# Work function and density of states near the Fermi level of films that contain aluminium

The table below gathers 7 films that contain aluminium and gives their work function and density of states near the Fermi level, all calculated with rev-vdW-DF2 in VASP 6.6.1. These calculations started from structures already relaxed with PBEsol.

| crystal | crystal structure | film | work function (eV) | DOS within 0.2 eV of the Fermi level (states/eV per atom) |
|---|---|---|---|---|
| Al3Pt2Ir5(110) | – | 11 Å, Pt at the surface | 5.9 | 0.556 |
| Al3Ga2Ir5(110) | – | 11 Å, Ga at the surface | 5.2 | 0.323 |
| Al3Ir5W2(110) | – | 11 Å, W at the surface | 5.2 | 0.664 |
| Al2Cu(110) | antifluorite | 10.1 Å | 4.7 | 0.337 |
| AlCo(10-10) | R-3m | 6.2 Å | 4.5 | 1.006 |
| Li3Al2(0001) | R-3m | 14.0 Å | 4.3 | 0.438 |
| Al12Mo(001) | Im-3 | 11.3 Å | 4.2 | 0.452 |

The density of states near the Fermi level and the work function show no clear connection in this table. The highest density of states near the Fermi level in the table belongs to AlCo(10-10), at 1.006 states/eV per atom, while Al3Ga2Ir5(110) sits at the other end with 0.323 states/eV per atom.